**Calculated maximum shift of a host atom and outward shift of the neighbours across point defects in crystals that contain tantalum**

We run LAMMPS 22 Jul 2025 with EAM on 14 point defects in crystals that contain tantalum and report their calculated maximum shift of a host atom and outward shift of the neighbours in the table.

```
crystal   crystal structure                                                                             defect  max. shift of a host atom (Å)  mean outward shift of neighbours (Å)
TiTaAl6              P4/mmm                                                Al-on-Ta antisite, cell of 32 atoms                          0.029                                 0.002
TaWMo2              Heusler                                                       Mo vacancy, cell of 31 atoms                          0.071                                -0.069
TaCo6Mo              P4/mmm                               Co vacancy (next to 8 Co and 4 Mo), cell of 31 atoms                          0.313                                -0.066
Ta2Cu3Ag               P3m1                        Ag-on-Ta antisite (next to 6 Cu and 6 Ta), cell of 24 atoms                          0.055                                 0.008
Ta8W                 I4/mmm                                         Ta vacancy (8-fold site), cell of 26 atoms                          0.081                                -0.037
Ta                      bcc                                                       Ta vacancy, cell of 31 atoms                          0.062                                -0.061
Ta3WMo3                 R3m                                         Ta vacancy (site 3 of 3), cell of 27 atoms                          0.098                                -0.010
TaW                    Cmmm                                                       Ta vacancy, cell of 31 atoms                          0.074                                -0.062
TaFe2           cubic Laves                                                Fe-on-Ta antisite, cell of 24 atoms                          0.002                                -0.002
TaW3                  Fm-3m                                                 W-on-Ta antisite, cell of 32 atoms                          0.025                                 0.001
TaMo3                  R-3m                                                       Ta vacancy, cell of 31 atoms                          0.057                                -0.055
TaMo                   Cmmm                                                       Mo vacancy, cell of 31 atoms                          0.092                                -0.067
TaCo2                  R-3m  Co vacancy (site 2 of 2), +1% biaxial strain in the (111) plane, cell of 23 atoms                          0.193                                -0.161
TiTaNi4               F-43m                                                       Ti vacancy, cell of 23 atoms                          0.011                                -0.010
```

Crystals with a larger outward shift of the neighbours mostly have a smaller maximum shift of a host atom. The Ta vacancy in Ta3WMo3 and the Mo vacancy in TaWMo2 run against this tendency: the Ta vacancy in Ta3WMo3 has the larger outward shift of the neighbours of the two (-0.010 Å against -0.069 Å), yet its maximum shift of a host atom, 0.098 Å, is larger than that of the Mo vacancy in TaWMo2, 0.071 Å.